Mean nearest-neighbour distance and density of crystals that contain silicon

For 8 crystals that contain silicon I computed the mean nearest-neighbour distance and density with PBE. The calculations were carried out in VASP, and the table summarizes the results. The mean atomic mass is given for reference and comes from the chemical formula, not from any calculation.

| crystal | structure | mean atomic mass (u) | mean nearest-neighbour distance (Å) | density (g/cm³) |
|---|---|---|---|---|
| TiSi2GeN4O2 | P1 | 26.5 | 1.71 | 3.181 |
| Si2GeSn3O12 | P1 | 37.6 | 1.75 | 3.889 |
| ZnSiN2 | Pna2_1 | 30.4 | 1.83 | 4.772 |
| Hf4SiGeSn2O16 | Pmmm | 54.5 | 1.96 | 7.726 |
| Si2GeSn3Se12 | P1 | 79.6 | 2.41 | 4.330 |
| Pd2PtRuSi4 | Pm | 77.7 | 2.44 | 8.754 |
| ZrCo6SiGe5 | P6mm | 64.3 | 2.44 | 8.135 |
| Si5Sn7 | P3m1 | 80.9 | 2.61 | 4.583 |

Of the crystals in the table, Si5Sn7 has the largest mean nearest-neighbour distance, 2.61 Å, and TiSi2GeN4O2 has the smallest, 1.71 Å. On the whole, the mean atomic mass rises with the mean nearest-neighbour distance: where the mean nearest-neighbour distance is larger, the mean atomic mass is mostly higher too. An exception is ZrCo6SiGe5: its mean nearest-neighbour distance of 2.44 Å is larger than that of Si2GeSn3Se12 (2.41 Å), but its mean atomic mass is lower, 64.3 u compared with 79.6 u.